The Debye temperature, density and bulk modulus listed here for 15 crystals that contain silver are calculated values. We obtained them with PET-MAD-S 1.6 in UPET 0.3.1.

| crystal | elastic Debye temperature (K) | density (g/cm³) | bulk modulus (GPa) |
|---|---|---|---|
| Mg4Ag3Au (Im-3m) | 265.1 | 7.233 | 73 |
| AlCuAg (P3m1) | 294.6 | 7.405 | 102 |
| AgMo (Cmmm) | 273.2 | 10.236 | 155 |
| Zn4AlGaAg2Se8 (Amm2) | 241.0 | 5.280 | 58 |
| Zn2Ag3 (R-3m) | 215.8 | 9.296 | 87 |
| Mg2AlAgS4 (Aem2) | 309.0 | 2.935 | 62 |
| AgAuPd2Sn (P3m1) | 163.2 | 11.121 | 108 |
| KAgI2 (P-3m1) | 125.5 | 4.728 | 22 |
| Al2CuAgTe4 (Ama2) | 192.6 | 5.215 | 47 |
| AlCu2Ag (P-3m1) | 343.7 | 7.795 | 113 |
| Ag2SiSn (Pmn2_1) | 161.1 | 7.558 | 70 |
| InAg2Sn (P-6m2) | 123.5 | 8.743 | 61 |
| Ag2PdSn (Pmn2_1) | 211.4 | 10.327 | 102 |
| CuAgBr2 (P-4m2) | 91.4 | 5.267 | 40 |
| CuAg2AsSe4 (Aem2) | 156.8 | 5.720 | 46 |

AlCu2Ag has the highest Debye temperature in the table, at 343.7 K. The lowest Debye temperature belongs to CuAgBr2, at 91.4 K. Across the table, a higher Debye temperature tends to go with a higher bulk modulus. Mg2AlAgS4 and AgAuPd2Sn are an example where the tendency fails: the Debye temperature of Mg2AlAgS4 is higher (309.0 K against 163.2 K), and still its bulk modulus, 62 GPa, is lower than the 108 GPa found for AgAuPd2Sn. Zn4AlGaAg2Se8 and Ag2SiSn also go against the tendency. The Debye temperature of Zn4AlGaAg2Se8 is 241.0 K and that of Ag2SiSn is 161.1 K, while their bulk moduli are 58 GPa and 70 GPa, so the bulk modulus of Zn4AlGaAg2Se8 is lower. If you separate the 5 crystals that contain aluminium from the others, their mean Debye temperature is 276.2 K, against 178.7 K for the remainder.